Point defects in crystals that contain tungsten: calculated distance to the site's neighbours, substitution energy and change in volume per atom

The table below summarises the distance to the site's neighbours, substitution energy and change in volume per atom of 12 point defects in crystals that contain tungsten. All values were obtained from PBEsol calculations performed in the unnamed plane-wave code.

<table>
<tr><th>crystal</th><th>crystal structure</th><th>defect</th><th>mean distance to neighbours (Å)</th><th>substitution energy (eV)</th><th>change in volume (%)</th></tr>
<tr><td>NbWSi2C4</td><td>P3m1</td><td>N-doped, cell of 32 atoms</td><td>2.0396</td><td>-1.75</td><td>-0.576</td></tr>
<tr><td>TiAl2W3C2</td><td>P3m1</td><td>V-doped, cell of 32 atoms</td><td>2.0291</td><td>-1.34</td><td>-0.572</td></tr>
<tr><td>VWN2</td><td>Pmm2</td><td>Ti-doped, cell of 32 atoms</td><td>2.1220</td><td>-1.34</td><td>0.567</td></tr>
<tr><td>WSi4C5</td><td>R3m</td><td>Nb-doped, cell of 40 atoms</td><td>2.1342</td><td>-0.74</td><td>0.678</td></tr>
<tr><td>TiWSiGe</td><td>Pmm2</td><td>Ta-doped, cell of 32 atoms</td><td>2.8170</td><td>-0.46</td><td>0.643</td></tr>
<tr><td>WO3</td><td>Pmmn</td><td>Ta-doped, −1% biaxial strain in the (100) plane, cell of 32 atoms</td><td>1.9612</td><td>-0.42</td><td>0.864</td></tr>
<tr><td>WSi2</td><td>P6_222</td><td>Al-doped, cell of 27 atoms</td><td>2.6327</td><td>-0.19</td><td>0.579</td></tr>
<tr><td>W2B</td><td>I4/mcm</td><td>Re-doped, cell of 24 atoms</td><td>2.7423</td><td>0.12</td><td>-0.395</td></tr>
<tr><td>WMoO6</td><td>P4mm</td><td>Nb-doped, cell of 32 atoms</td><td>1.9297</td><td>0.17</td><td>1.236</td></tr>
<tr><td>HfTiW2Si4</td><td>Pm</td><td>Ge-doped, cell of 32 atoms</td><td>2.6499</td><td>0.59</td><td>0.510</td></tr>
<tr><td>W5Si6Ge4</td><td>Cm</td><td>Sb-doped, cell of 30 atoms</td><td>2.7277</td><td>1.64</td><td>1.778</td></tr>
<tr><td>Nb2WSi3C6</td><td>P3m1</td><td>As-doped, cell of 48 atoms</td><td>2.2319</td><td>1.92</td><td>2.782</td></tr>
</table>

Values of the change in volume per atom range from -0.576 % for N-doped NbWSi2C4 to 2.782 % for As-doped Nb2WSi3C6. In broad terms, the change in volume per atom tends to be larger where the substitution energy is higher. Re-doped W2B and Nb-doped WSi4C5 run counter to this tendency. The substitution energy of Re-doped W2B (0.12 eV) exceeds that of Nb-doped WSi4C5 (-0.74 eV), whereas the change in volume per atom of Re-doped W2B (-0.395 %) is smaller than that of Nb-doped WSi4C5 (0.678 %). The tendency is broken too by Ge-doped HfTiW2Si4 relative to Ta-doped WO3: despite the higher substitution energy of Ge-doped HfTiW2Si4 (0.59 eV, against -0.42 eV for Ta-doped WO3), the change in volume per atom of Ge-doped HfTiW2Si4 (0.510 %) is smaller than that of Ta-doped WO3 (0.864 %).